Calculations with r2SCAN in the unnamed plane-wave code gave the formation energy, density and mean nearest-neighbour distance shown here. The table contains 13 crystals that contain titanium.

| crystal | formation energy (eV/atom) | density (g/cm³) | mean nearest-neighbour distance (Å) |
|---|---|---|---|
| PbTiO3 (I4/m) | -2.545 | 6.84 | 1.91 |
| SrTi2PbO6 (Pmn2_1) | -2.995 | 6.59 | 2.01 |
| TiMoN (C2) | -0.920 | 7.28 | 2.06 |
| Ba3Ti2SnO9 (Cmm2) | -3.097 | 6.38 | 2.11 |
| HfTi2Mo3N6 (P3m1) | -1.044 | 8.82 | 2.14 |
| Zr3Ti4N7 (C2/m) | -1.889 | 6.26 | 2.15 |
| TiNb2N3 (Cmcm) | -1.472 | 7.42 | 2.17 |
| ZrTi2C3 (P-3m1) | -0.991 | 5.55 | 2.22 |
| Ti3Nb3Si4 (Amm2) | -0.796 | 5.73 | 2.51 |
| Ti2TaCo6Pt3 (Pmm2) | -0.363 | 13.29 | 2.55 |
| TiAu3Pt5 (Imm2) | -0.335 | 18.74 | 2.74 |
| TiTaAl2 (C2/m) | -0.376 | 7.23 | 2.81 |
| TiAu8 (I4/mmm) | -0.110 | 17.23 | 2.84 |

- Among these crystals, the mean nearest-neighbour distance is largest for TiAu8 (2.84 Å). It is smallest for PbTiO3 (1.91 Å).
- Crystals with a higher formation energy mostly have a larger mean nearest-neighbour distance as well. This is a tendency, and exceptions occur.
- Against the trend, the mean nearest-neighbour distance of TiMoN is smaller than that of Zr3Ti4N7, at 2.06 Å against 2.15 Å. This holds although the formation energy of TiMoN is higher, at -0.920 eV/atom against -1.889 eV/atom.